### Memo on mean nearest-neighbour distances of crystals of space group P4/mmm

I ran PET-OMat-S calculations in UPET for 14 crystals of space group P4/mmm and collected their mean nearest-neighbour distances in the table below. Unlike the calculated columns, the mean atomic mass needs nothing beyond the formula.

| crystal | mean atomic mass (u) | mean nearest-neighbour distance (Å) |
|---|---|---|
| BaSrH4 | 38.2 | 2.61 |
| Mg2CdPCl3 | 42.6 | 2.62 |
| SrCoO2 | 44.6 | 2.17 |
| Al3Rh | 46.0 | 2.66 |
| CsCu4S3 | 60.4 | 2.49 |
| Ba2CuWO6 | 61.8 | 2.14 |
| Ba2Ca2HgPd3O8 | 62.7 | 2.19 |
| CsGaRe2O6 | 67.1 | 2.00 |
| CaMgHf2P4 | 68.2 | 2.68 |
| TaCo7 | 74.2 | 2.48 |
| MnNi6Pt | 75.3 | 2.52 |
| CoPd3 | 94.5 | 2.64 |
| CuPt | 129.3 | 2.67 |
| Ta2Cu | 141.8 | 2.60 |

I find the largest mean nearest-neighbour distance for CaMgHf2P4, 2.68 Å, and the smallest mean nearest-neighbour distance for CsGaRe2O6, 2.00 Å. Mean atomic mass and mean nearest-neighbour distance do not appear to be related in any obvious way here. I compared CsGaRe2O6 and CaMgHf2P4: the mean atomic mass is 67.1 u for CsGaRe2O6 and 68.2 u for CaMgHf2P4, nearly equal, while the mean nearest-neighbour distance is 2.00 Å for CsGaRe2O6 and 2.68 Å for CaMgHf2P4.